## The density of states near the Fermi level and formation energy of crystals that contain nitrogen

For 14 crystals that contain nitrogen, we collect here the density of states near the Fermi level and formation energy as calculated with PBE using CP2K.

```
crystal     structure  DOS within 0.2 eV of the Fermi level (states/eV per atom)  formation energy (eV/atom)
GaIn4As2N3        R3m                                                      0.173                       0.169
Al2In3Sb4N        R3m                                                      0.173                       0.138
Ga2B2AsN3        Pmm2                                                      0.153                      −0.193
Mo3N2             R3m                                                      0.548                      −0.194
LuSc3N          Pm-3m                                                      1.651                      −0.586
TaWN2            Imm2                                                      0.349                      −0.709
Ta2Nb3C2N3       Amm2                                                      0.486                      −0.872
HfCrCN            R3m                                                      0.359                      −0.884
Nb5CN4           I4/m                                                      0.383                      −0.953
TiMoN2         P4/mmm                                                      0.599                      −0.961
Zr2RuN3         P-3m1                                                      0.348                      −1.097
TaNbN2          P-3m1                                                      0.207                      −1.182
Zr2NbN3         P-3m1                                                      0.384                      −1.547
Zr2Hf3N5         C2/m                                                      0.325                      −1.882
```

For these crystals, the density of states near the Fermi level and the formation energy appear to vary independently of each other. Taken as a group, the 3 crystals that contain zirconium show a mean formation energy of −1.509 eV/atom. For the remaining crystals the mean is −0.566 eV/atom.